### The outward shift of the neighbours and maximum shift of a host atom of point defects in crystals that contain tin

In this section we turn to 9 point defects in crystals that contain tin, whose outward shift of the neighbours and maximum shift of a host atom were calculated with r2SCAN+D3(BJ) using GPAW and are set out in the table below.

| crystal | crystal structure | defect | mean outward shift of neighbours (Å) | max. shift of a host atom (Å) |
|---|---|---|---|---|
| SnSe2 | CdI2 type | Sn-on-Se antisite, cell of 27 atoms | -0.141 | 0.2 |
| Sn4Se7S | Pm | Sn vacancy (site 1 of 4), cell of 23 atoms | -0.356 | 2.1 |
| SnSeS | P6_3mc | Sn vacancy, cell of 23 atoms | -0.015 | 1.1 |
| HfSnS4 | P-3m1 | Sn-on-Hf antisite, cell of 24 atoms | 0.020 | 0.0 |
| GeSn2Se6 | P-31m | Se vacancy, cell of 26 atoms | 0.247 | 0.3 |
| HfSnSeS3 | P3m1 | S-on-Sn antisite, cell of 24 atoms | -0.011 | 0.4 |
| HfSnSe4 | P-3m1 | Se vacancy (next to 3 Hf), cell of 23 atoms | 0.073 | 0.1 |
| Sn4SeS7 | Pm | Sn vacancy (site 3 of 4), cell of 23 atoms | -0.263 | 1.3 |
| PtSn3S8 | C2/m | Sn vacancy (site 1 of 2), cell of 23 atoms | 0.009 | 1.1 |

The maximum shifts of a host atom range from 0.0 Å for the Sn-on-Hf antisite in HfSnS4 up to 2.1 Å for the Sn vacancy in Sn4Se7S. The outward shift of the neighbours and the maximum shift of a host atom tend to run in opposite directions: where the outward shift of the neighbours is larger, the maximum shift of a host atom is mostly smaller.

Compare the Sn vacancy in PtSn3S8 and the Sn-on-Se antisite in SnSe2. Although the outward shift of the neighbours of the Sn vacancy in PtSn3S8 is larger (0.009 Å against -0.141 Å), its maximum shift of a host atom (1.1 Å) is larger than the 0.2 Å of the Sn-on-Se antisite in SnSe2. The 3 crystals that contain hafnium have a mean maximum shift of a host atom of 0.2 Å, whereas the others average 1.0 Å.